**Lattice parameter a and density across crystals with the spinel structure**

The table below lists the lattice parameter a and density of 7 crystals with the spinel structure, calculated with rigid-ion Morse in LAMMPS 22 Jul 2025.

```
crystal  a (Å)  density (g/cm³)
TiMn2O4   8.70            4.473
Mg2TiO4   8.46            3.521
GeNi2O4   8.28            5.946
Cr2NiO4   8.38            5.122
MnCr2O4   8.51            4.808
Co2SiO4   8.16            5.138
CaCr2O4   8.80            4.058
```

The largest lattice parameter a belongs to CaCr2O4, and the smallest to Co2SiO4. Crystals with a larger lattice parameter a mostly have a lower density. TiMn2O4 does not fit this tendency. Its lattice parameter a is larger than that of Mg2TiO4 (8.70 Å against 8.46 Å), yet its density is higher (4.473 g/cm³ against 3.521 g/cm³).